## Lattice parameter b, lattice parameter c, volume per atom and density for a set of crystals of space group Cmme that contain silicon

Below are 7 crystals of space group Cmme that contain silicon with their lattice parameter b, lattice parameter c, volume per atom and density, as calculated using UPET 0.3.1 with PET-OMAD-S.

```
crystal   b (Å)  c (Å)  volume per atom (Å³)  density (g/cm³)
WMoSi4   7.8219   9.04                13.326              8.1
TiWSi4   7.9060   9.10                13.605              7.0
NbWSi4   7.9565   9.15                13.881              7.8
NbMoSi4  7.9596   9.14                13.841              6.0
TaWSi4   7.9613   9.15                13.872              9.5
HfMoSi4  8.1006   9.31                14.552              7.4
ZrMoSi4  8.1008   9.39                14.740              5.6
```

The largest lattice parameter b in the table belongs to ZrMoSi4 (8.1008 Å), the smallest to WMoSi4 (7.8219 Å). As a general tendency, a larger lattice parameter c goes with a larger lattice parameter b in this table. Against the tendency, NbWSi4 shows a larger lattice parameter c than NbMoSi4 (9.15 Å vs. 9.14 Å), while its lattice parameter b is smaller (7.9565 Å vs. 7.9596 Å).